Calculated maximum zone-centre phonon frequency without LO shift and Poisson's ratio across crystals that contain tantalum

For 11 crystals that contain tantalum, the table reports maximum zone-centre phonon frequency without LO shift and Poisson's ratio. All entries come from SevenNet-0 calculations run in SevenNet 0.13.0.

```
crystal           structure  max. phonon at Γ, no LO shift (cm⁻¹)  Poisson's ratio
Ta3Al3C5           P6_3/mmc                                767.43             0.30
Ta2VN3                P-6m2                                561.28             0.34
Ta5MoC6                C2/m                                600.30             0.35
TiTa7                  P2/m                                151.16             0.47
TaAlCo2              P4/mmm                                244.22             0.41
TaHgO3     cubic perovskite                                431.19             0.34
TaWMoP3                  R3                                323.20             0.36
Ta3NbAl12             Im-3m                                311.53             0.43
Y2TaP3O                Immm                                555.78             0.35
Ta2WN3                 Amm2                                489.39             0.33
TaW2N3                P-6m2                                657.86             0.38
```

Among all entries, TiTa7 shows the highest Poisson's ratio (0.47) and Ta3Al3C5 the lowest (0.30). In general, a higher maximum zone-centre phonon frequency without LO shift goes with a lower Poisson's ratio in this table.

Consider TaW2N3 and TaHgO3. Although the maximum zone-centre phonon frequency without LO shift of TaW2N3 is higher (657.86 cm⁻¹ against 431.19 cm⁻¹), its Poisson's ratio is higher: 0.38 against 0.34. Ta5MoC6 is another exception: its maximum zone-centre phonon frequency without LO shift is higher than that of Ta2WN3 (600.30 cm⁻¹ vs. 489.39 cm⁻¹), yet its Poisson's ratio is higher (0.35 vs. 0.33).